### Computed degree of spin polarisation near the Fermi level and Fermi velocity for a set of crystals of the Cu3Au type

The table below lists the degree of spin polarisation near the Fermi level and Fermi velocity of 7 crystals of the Cu3Au type, calculated with AM05 in VASP. All structures were first relaxed using PBEsol, and the present calculations were performed on these relaxed structures. The mean atomic mass requires no calculation of the kind reported here, since it is fixed by the chemical formula.

<table>
<tr><th>crystal</th><th>degree of spin polarisation (%)</th><th>mean atomic mass (u)</th><th>mean Fermi velocity (×10⁵ m/s)</th></tr>
<tr><td>AlNi3</td><td>36.86</td><td>50.77</td><td>2.329</td></tr>
<tr><td>TiCo3</td><td>45.79</td><td>56.17</td><td>2.271</td></tr>
<tr><td>Fe3Ni</td><td>9.43</td><td>56.56</td><td>2.495</td></tr>
<tr><td>Mn3Ga</td><td>47.87</td><td>58.63</td><td>2.011</td></tr>
<tr><td>GaFe3</td><td>29.58</td><td>59.31</td><td>2.810</td></tr>
<tr><td>Mn3Ge</td><td>61.18</td><td>59.36</td><td>1.858</td></tr>
<tr><td>GaNi3</td><td>39.87</td><td>61.45</td><td>2.279</td></tr>
</table>

The degree of spin polarisation near the Fermi level ranges from 9.43 % for Fe3Ni to 61.18 % for Mn3Ge. For most pairs of crystals in the table, the one with the higher degree of spin polarisation near the Fermi level has the lower Fermi velocity. An exception is GaFe3. Its degree of spin polarisation near the Fermi level (29.58 %) is higher than that of Fe3Ni (9.43 %), yet its Fermi velocity, 2.810 ×10⁵ m/s, is higher than the 2.495 ×10⁵ m/s of Fe3Ni. Of the crystals in the table, 3 contain nickel. Their degree of spin polarisation near the Fermi level averages 28.72 %, against 46.10 % for the others.